The table lists the ionisation energy, minimum direct gap and electron affinity of 8 films that contain antimony, which we calculate with PBEsol in VASP. Before these calculations, we relax the crystal structures with r2SCAN.

| crystal | crystal structure | film | ionisation energy (eV) | minimum direct gap (eV) | electron affinity (eV) |
|---|---|---|---|---|---|
| PbSbAsO6(11-20) | P312 | 5.2 Å | 6.59 | 3.0 | 3.630 |
| CdSiSbN(11-20) | P3m1 | 3.9 Å | 4.95 | 1.8 | 3.311 |
| GaSb(10-10) | wurtzite | 3.8 Å | 4.99 | 1.5 | 3.802 |
| Al6SbAs3P2(010) | Cm | 12.1 Å | 5.26 | 1.5 | 3.895 |
| AlGa2In2Sb5(11-20) | R3m | 4.5 Å | 4.94 | 1.3 | 3.828 |
| Ga2SbAs(11-20) | P3m1 | 10.6 Å | 4.85 | 0.8 | 4.063 |
| InSb(110) | zinc blende | 13.9 Å | 4.54 | 0.5 | 4.081 |
| In6SbAs2P3(10-10) | P31m | 19.5 Å | 4.79 | 0.5 | 4.338 |

Crystals with a larger minimum direct gap mostly have a smaller electron affinity. An exception is PbSbAsO6(11-20), whose minimum direct gap of 3.0 eV is larger than that of CdSiSbN(11-20) (1.8 eV), while its electron affinity, 3.630 eV, is larger than that of CdSiSbN(11-20), 3.311 eV. The electron affinity ranges from 3.311 eV for CdSiSbN(11-20) to 4.338 eV for In6SbAs2P3(10-10).